**Lattice parameter a and bulk modulus for crystals of the CsCl type**

We calculated the lattice parameter a and bulk modulus of 13 crystals of the CsCl type. The method was PBEsol, and the program was VASP 6.6.1. The results are in the table.

| crystal | a (Å) | bulk modulus (GPa) |
|---|---|---|
| GaNi | 2.873 | 176.6 |
| CuIr | 2.941 | 269.7 |
| MnW | 2.971 | 289.9 |
| AuPt | 3.175 | 222.5 |
| TaMo | 3.196 | 248.7 |
| ZrV | 3.311 | 103.9 |
| CsH | 3.731 | 14.9 |
| InSb | 3.732 | 54.4 |
| LaAg | 3.752 | 57.6 |
| InTe | 3.785 | 46.3 |
| KBr | 3.936 | 18.5 |
| SrCd | 3.983 | 28.2 |
| KI | 4.232 | 14.7 |

KI had the largest lattice parameter a in the table, 4.232 Å. GaNi had the smallest, 2.873 Å. We saw a tendency in the table. Where the bulk modulus was higher, the lattice parameter a was mostly smaller. The tendency failed for InTe and CsH. InTe had a higher bulk modulus (46.3 GPa against 14.9 GPa). But its lattice parameter a of 3.785 Å was larger than the 3.731 Å of CsH.